### Band gaps computed for crystals of space group I4_1/amd that contain oxygen

For 10 crystals of space group I4_1/amd that contain oxygen I have put together the band gaps below. None of these numbers are measured. They come from LDA calculations run in SIESTA. The structures were not relaxed with the same method. That step had been done with PBE beforehand. Unlike the other columns, the mean atomic mass is simply worked out from the formula and is not a computed result.

<table>
<tr><th>crystal</th><th>mean atomic mass (u)</th><th>band gap (eV)</th></tr>
<tr><td>HfO2</td><td>70.16</td><td>4.2</td></tr>
<tr><td>BiVO4</td><td>53.99</td><td>2.6</td></tr>
<tr><td>HfSiO4</td><td>45.10</td><td>5.0</td></tr>
<tr><td>NbO2</td><td>41.63</td><td>0.0</td></tr>
<tr><td>ZrO2</td><td>41.07</td><td>3.7</td></tr>
<tr><td>ZrTiO4</td><td>33.85</td><td>3.2</td></tr>
<tr><td>ScAsO4</td><td>30.65</td><td>3.2</td></tr>
<tr><td>TiO2</td><td>26.62</td><td>2.0</td></tr>
<tr><td>LiVO2</td><td>22.47</td><td>0.0</td></tr>
<tr><td>SiO2</td><td>20.03</td><td>5.7</td></tr>
</table>

I could not find any clear connection between the band gap and the mean atomic mass in these crystals. Take TiO2 2.0 eV, ZrO2 3.7 eV, HfO2 4.2 eV. Only one element is replaced each time, by the next one down the same group, and the band gap goes up at each step.